# Crystals of space group R-3m, minimum direct gap, lattice parameter a and density from calculation

For 6 crystals of space group R-3m, minimum direct gap, lattice parameter a and density were computed at the revPBE+D3(BJ) level using SIESTA 5.4.2 and are summarized in the table. Mean atomic mass is determined by the formula and was not computed.

```
crystal,minimum direct gap (eV),mean atomic mass (u),a (Å),density (g/cm³)
Na3Li2F5,7.10,17.78,3.111,2.73
K2Na3F5,6.28,24.22,3.498,2.62
Na3Ag2F5,1.99,37.97,3.307,4.60
Sr2BBrN2,3.27,48.99,4.091,3.79
NaInSe2,1.43,73.94,3.988,5.20
Cs2O,1.67,93.94,4.180,4.60
```

Crystals with a larger lattice parameter a tend to have a higher mean atomic mass. Compared with Na3Ag2F5, K2Na3F5 has a larger lattice parameter a (3.498 Å against 3.307 Å), while its mean atomic mass is lower (24.22 u against 37.97 u).

The lattice parameter a ranges from 3.111 Å for Na3Li2F5 to 4.180 Å for Cs2O. Crystals that contain fluorine (3 in total) show a mean lattice parameter a of 3.305 Å, compared with 4.086 Å for the others.